Calculated maximum atomic spin moment, maximum gap near the Fermi level, change in volume per atom and distance to the site's neighbours of point defects in crystals that contain oxygen

Listed here are the maximum atomic spin moment, maximum gap near the Fermi level, change in volume per atom and distance to the site's neighbours of 11 point defects in crystals that contain oxygen, each value calculated with LDA in the unnamed plane-wave code.

| crystal | crystal structure | defect | max. spin moment of an atom (μB) | max. gap near the Fermi level (eV) | change in volume (%) | mean distance to neighbours (Å) |
|---|---|---|---|---|---|---|
| ZrGeO4 | F222 | N-doped, +1.5% biaxial strain in the (110) plane, cell of 30 atoms | 0.380 | 2.87 | 0.599 | 1.997 |
| CaMoO4 | I4_1/a | 10% Ta | 0.093 | 3.24 | -0.162 | 1.861 |
| AlGaIn2O6 | P-6m2 | Zn-doped, cell of 40 atoms | 0.117 | 1.77 | 1.010 | 1.977 |
| YScAl2O6 | R3 | Hg-doped, cell of 40 atoms | 0.144 | 3.50 | 1.590 | 2.262 |
| TaNb2VO10 | Amm2 | 12.5% Ti | 0.121 | 1.77 | -0.630 | 1.863 |
| AlGaBi2O6 | R3 | Sn-doped, cell of 40 atoms | 0.157 | 1.39 | -0.455 | 2.280 |
| Al2O3 | R-3c | Zn-doped, cell of 40 atoms | 0.138 | 5.82 | 1.152 | 2.011 |
| HfMnO3 | R3c | In-doped, cell of 40 atoms | 3.803 | 0.57 | 1.805 | 2.327 |
| Zr2HfTiO8 | I-4 | Bi-doped, cell of 48 atoms | 0.119 | 2.29 | 1.502 | 2.157 |
| Al3GaO6 | R3 | Sn-doped, cell of 40 atoms | 0.132 | 3.55 | 2.675 | 2.167 |
| ZrO2 | P4_2/nmc | P-doped, cell of 24 atoms | 0.256 | 1.40 | 7.664 | 2.638 |

In this table the largest change in volume per atom belongs to P-doped ZrO2, with 7.664 %, and the smallest change in volume per atom to TaNb2VO10 with 12.5% Ti, with -0.630 %. As a rule, the distance to the site's neighbours and the change in volume per atom rise together in this table, though not in every case. The tendency does not hold for Sn-doped AlGaBi2O6 and Zn-doped Al2O3. The distance to the site's neighbours of Sn-doped AlGaBi2O6 is larger (2.280 Å against 2.011 Å), but its change in volume per atom (-0.455 %) is smaller than that of Zn-doped Al2O3 (1.152 %). I split the table into the 3 crystals that contain zirconium and the others. The mean change in volume per atom is 3.255 % for the first group and 0.873 % for the second.